Calculated outward shift of the neighbours and maximum shift of a host atom for point defects in crystals that contain indium

The outward shift of the neighbours and maximum shift of a host atom of 16 point defects in crystals that contain indium, calculated at the GFN1-xTB level with tblite, are listed in the table.

\begin{tabular}{lrrrr}
\hline
crystal & crystal structure & defect & mean outward shift of neighbours (Å) & max. shift of a host atom (Å) \\
\hline
GaInP2 & R3m & P vacancy (next to 1 Ga and 3 In), +1.5\% biaxial strain in the (0001) plane, cell of 27 atoms & -0.253 & 0.47 \\
Ga3InAs4 & Amm2 & Ga vacancy (site 2 of 2), cell of 31 atoms & -0.163 & 0.26 \\
GaIn2P3 & P3m1 & In-on-Ga antisite (site 2 of 2), cell of 36 atoms & 0.162 & 0.17 \\
AlIn2P3 & P3m1 & In vacancy (site 2 of 2), cell of 23 atoms & -0.169 & 0.18 \\
Al4InAs2P3 & R3m & As-on-P antisite (next to 4 Al), cell of 40 atoms & 0.053 & 0.06 \\
Al3In2P5 & R3m & Al vacancy (site 1 of 3), cell of 29 atoms & -0.673 & 2.19 \\
AlInP2 & R3m & P-on-In antisite, cell of 28 atoms & -0.159 & 0.30 \\
In7As2P5 & C2 & P vacancy (site 3 of 3), cell of 27 atoms & -0.413 & 0.77 \\
In6As5P & Cm & P-on-As antisite (site 4 of 5), cell of 36 atoms & -0.048 & 0.05 \\
In3AsP2 & P3m1 & In vacancy (next to 4 P), cell of 23 atoms & -0.069 & 0.09 \\
AlGaInP3 & Imm2 & In-on-Ga antisite, cell of 30 atoms & 0.165 & 0.19 \\
Al3In2As3P2 & R3m & P-on-As antisite (site 2 of 3), cell of 30 atoms & -0.045 & 0.05 \\
Ga2In2AsP3 & Cmm2 & As-on-In antisite, cell of 32 atoms & -0.133 & 0.45 \\
GaIn4AsP4 & R3m & As-on-P antisite (site 1 of 4), cell of 30 atoms & 0.044 & 0.06 \\
InAs & Imm2 & In vacancy, +2.25\% biaxial strain in the (110) plane, cell of 31 atoms & -0.338 & 0.86 \\
InP & rock salt & In vacancy, cell of 31 atoms & 0.061 & 0.06 \\
\hline
\end{tabular}

Crystals with a larger outward shift of the neighbours tend to show a smaller maximum shift of a host atom. This tendency is not followed by the In-on-Ga antisite in AlGaInP3 and the P-on-As antisite in In6As5P. Although the outward shift of the neighbours of the In-on-Ga antisite in AlGaInP3 is larger (0.165 Å against -0.048 Å), its maximum shift of a host atom of 0.19 Å is larger than the 0.05 Å of the P-on-As antisite in In6As5P. The largest outward shift of the neighbours is found for the In-on-Ga antisite in AlGaInP3 (0.165 Å), the smallest for the Al vacancy in Al3In2P5 (-0.673 Å).